Calculated mean nearest-neighbour distance, band gap, electron affinity and ionisation energy for single layers

The table lists mean nearest-neighbour distance, band gap, electron affinity and ionisation energy for 15 single layers, calculated with PBE+D3 in SIESTA.

| crystal | mean nearest-neighbour distance (Å) | band gap (eV) | electron affinity (eV) | ionisation energy (eV) |
|---|---|---|---|---|
| Sb2S3 | 2.75 | 0.8 | 5.118 | 5.885 |
| InAgI4 | 2.97 | 0.7 | 4.873 | 5.569 |
| Sb2Se3 | 2.76 | 0.8 | 4.494 | 5.340 |
| InBr3 | 2.74 | 2.8 | 4.361 | 7.175 |
| ZnGa2Se4 | 2.45 | 0.5 | 4.196 | 4.677 |
| BP | 1.88 | 0.9 | 4.181 | 5.114 |
| Sb2Te3 | 2.96 | 0.8 | 4.129 | 4.923 |
| Sb2Te2Se | 2.87 | 0.9 | 4.125 | 5.032 |
| MgCdCl4 | 2.57 | 4.3 | 3.538 | 7.882 |
| AlBP2 | 1.99 | 1.7 | 3.533 | 5.195 |
| AlP | 2.28 | 2.2 | 3.059 | 5.248 |
| SnO | 2.19 | 2.4 | 2.821 | 5.244 |
| MgBr2 | 2.70 | 5.1 | 2.081 | 7.210 |
| AlBN2 | 1.55 | 3.9 | 1.648 | 5.577 |
| AlB3N4 | 1.51 | 4.4 | 1.341 | 5.712 |

The electron affinity and the mean nearest-neighbour distance tend to increase together across the table. Counterexample: BP, electron affinity 4.181 eV, mean nearest-neighbour distance 1.88 Å, against MgBr2, electron affinity 2.081 eV, mean nearest-neighbour distance 2.70 Å. The electron affinity is larger for BP, the mean nearest-neighbour distance smaller. InAgI4 has the largest mean nearest-neighbour distance in the table, 2.97 Å, and AlB3N4 the smallest, 1.51 Å.